# Results: density of states near the Fermi level and work function for films with (101) faces

The table below lists the density of states near the Fermi level and work function of 11 films with (101) faces, which I calculated with PBE in GPAW. I did not relax the structures with the method used for these numbers. They were relaxed with PBEsol first.

| crystal | crystal structure | film | DOS within 0.2 eV of the Fermi level (states/eV per atom) | work function (eV) |
|---|---|---|---|---|
| TiGa(101) | P4/mmm | 9.1 Å | 1.0 | 4.345 |
| SrCo2Ge2(101) | I4/mmm | 3.7 Å | 1.0 | 4.586 |
| BaRu2As2(101) | I4/mmm | 7.8 Å | 0.9 | 4.160 |
| CuO(101) | P4_2/mmc | 5.0 Å | 0.7 | 5.062 |
| RhPb2(101) | I4/mcm | 11.0 Å | 0.6 | 3.984 |
| TiH2(101) | I4/mmm | 7.6 Å | 0.5 | 4.087 |
| Hf3ZnGe2(101) | – | 8 Å, Zn at the surface | 0.5 | 4.153 |
| Al4CuRh(101) | – | 8 Å, Rh at the surface | 0.4 | 4.634 |
| YB2C2(101) | P4/mbm | 5.8 Å | 0.3 | 3.488 |
| Hg(101) | I4/mmm | 12.5 Å | 0.2 | 4.369 |
| AlCu(101) | P4/mmm | 10.7 Å | 0.2 | 4.420 |

The work function and the density of states near the Fermi level do not appear to be related in any clear way here. For SrCo2Ge2(101) I get a work function of 4.586 eV and for Al4CuRh(101) one of 4.634 eV, so nearly the same. Their densities of states near the Fermi level, 1.0 states/eV per atom and 0.4 states/eV per atom, are clearly apart.